**Table of densities of states near the Fermi level for crystals that contain nickel**

For 11 crystals that contain nickel I calculated the densities of states near the Fermi level with BLYP, running the calculations in SIESTA 5.4.2. The table lists the results. The structures used here had already been relaxed with PBEsol. The mean atomic mass follows from the chemical formula alone, so it is not a computed result.

```
crystal,structure,mean atomic mass (u),DOS within 0.2 eV of the Fermi level (states/eV per atom)
Al4Ni3,C2/m,41,0.48
NiGe,Pnma,66,0.30
Ni3Sn,Cu3Au type,74,0.67
FeNi3,Cu3Au type,58,0.72
NiPtRh6,P-6m2,109,1.72
NiPtIr6,P-6m2,176,1.73
Fe6NiPt,P-6m2,74,1.51
Co6NiPt,P-6m2,76,0.69
NiPdPb,P4/nmm,124,0.55
Ca2CrNiO6,P4/mmm,29,0.45
NiB,Cmcm,35,0.28
```

I find the highest density of states near the Fermi level for NiPtIr6 (1.73 states/eV per atom) and the lowest density of states near the Fermi level for NiB (0.28 states/eV per atom). Most crystals with a higher density of states near the Fermi level also come out with a higher mean atomic mass. Fe6NiPt has a higher density of states near the Fermi level than NiPdPb (1.51 states/eV per atom against 0.55 states/eV per atom), yet its mean atomic mass is lower (74 u against 124 u). For NiPtRh6 I get a density of states near the Fermi level of 1.72 states/eV per atom and for NiPtIr6 one of 1.73 states/eV per atom, nearly the same. The mean atomic mass, however, is 109 u for NiPtRh6 and 176 u for NiPtIr6.